The table below lists the mean nearest-neighbour distance, maximum zone-centre phonon frequency without LO shift and density of 8 crystals that contain zinc, calculated with RPBE in VASP. The volumes from RPBE are usually slightly above measured values, which makes the densities slightly too low.

```
crystal    structure  mean nearest-neighbour distance (Å)  max. phonon at Γ, no LO shift (cm⁻¹)  density (g/cm³)
ZnAu       CsCl type                               2.7906                                120.69            13.02
ZnHgSe2         P3m1                               2.5831                                182.34             6.23
ZnCu       CsCl type                               2.6035                                185.06             7.88
Zn2TeSe         P3m1                               2.5717                                187.22             5.06
MnZn       CsCl type                               2.6394                                216.17             7.06
Zn2SeS          P3m1                               2.4224                                271.76             4.41
Mg3ZnS4        Pm-3m                               2.6231                                286.29             3.07
ZnO      zinc blende                               2.0280                                339.94             5.26
```

The density and the maximum zone-centre phonon frequency without LO shift tend to run in opposite directions: where the density is higher, the maximum zone-centre phonon frequency without LO shift is usually lower. The trend does not hold for every pair. ZnO has the higher density (5.26 g/cm³ against 4.41 g/cm³), yet its maximum zone-centre phonon frequency without LO shift is higher than that of Zn2SeS (339.94 cm⁻¹ against 271.76 cm⁻¹). Of all entries, ZnO has the highest maximum zone-centre phonon frequency without LO shift (339.94 cm⁻¹) and ZnAu the lowest (120.69 cm⁻¹).